### The change in volume per atom and distance to the site's neighbours of some point defects in crystals that contain niobium

Below are 13 point defects in crystals that contain niobium. Their change in volume per atom and distance to the site's neighbours come from calculations with PBEsol in VASP.

```
crystal	crystal structure	defect	change in volume (%)	mean distance to neighbours (Å)
Nb3Al	Pm-3n	Zr-doped, cell of 32 atoms	0.89	3.0290
Nb3Ge	Pm-3n	25% Ga	0.25	2.8719
Ta2Nb2AsP3	Pmm2	8.33% Si	0.39	2.5630
TaNb3P4	Cm	11.1% Ti	-0.37	2.4949
NbMnSi	P-62m	11.1% Ga	0.62	2.4889
TiTa2Nb3C6	Pm	8.33% Cl	4.10	2.4634
TaNbC	P2/m	O-doped, cell of 24 atoms	-0.35	2.2064
TiNb2MoN4	P-3m1	25% C	1.46	2.2021
Nb3CN2	I4/mmm	16.7% Ta	0.12	2.1922
Ta2Nb3VN6	P3m1	5.56% O	0.12	2.1869
Ti4Nb2C3N3	Pm	12.5% W	0.28	2.1503
NbAlPb2O6	P4/mmm	16.7% F	1.63	1.9896
TaNbV2O10	P4	N-doped, cell of 28 atoms	0.83	1.8733
```

The change in volume per atom is largest for TiTa2Nb3C6 with 8.33% Cl, at 4.10 %. It is smallest for TaNb3P4 with 11.1% Ti, at -0.37 %. For these crystals, the distance to the site's neighbours does not follow the change in volume per atom in any clear way.